Computed lattice parameter c and density across crystals of space group P31m

Calculations with PBEsol in SIESTA give the lattice parameter c and density shown here. The set holds 11 crystals of space group P31m.

```
crystal      c (Å)  density (g/cm³)
Si5GeC6       5.11              3.7
Si5SnC6       5.20              4.1
Mg3Si2GeN6    5.33              3.5
MgZn2Cd3O6    5.61              5.9
Al6P5N        6.12              2.5
Si9GeSn2      6.60              3.4
Mg3Si2GeP6    6.64              2.4
AlGa2Ag3S6    6.82              5.1
Al2GaAg3S6    6.82              4.8
Mg3Si2GeAs6   6.85              3.6
Mg3Si2GeSb6   7.45              4.1
```

Compare the two ends. MgZn2Cd3O6 shows the highest density, 5.9 g/cm³. Mg3Si2GeP6 shows the lowest density, 2.4 g/cm³. In this table, density and lattice parameter c show no clear relation. The 7 crystals that contain silicon have a mean density of 3.5 g/cm³. The others average 4.6 g/cm³.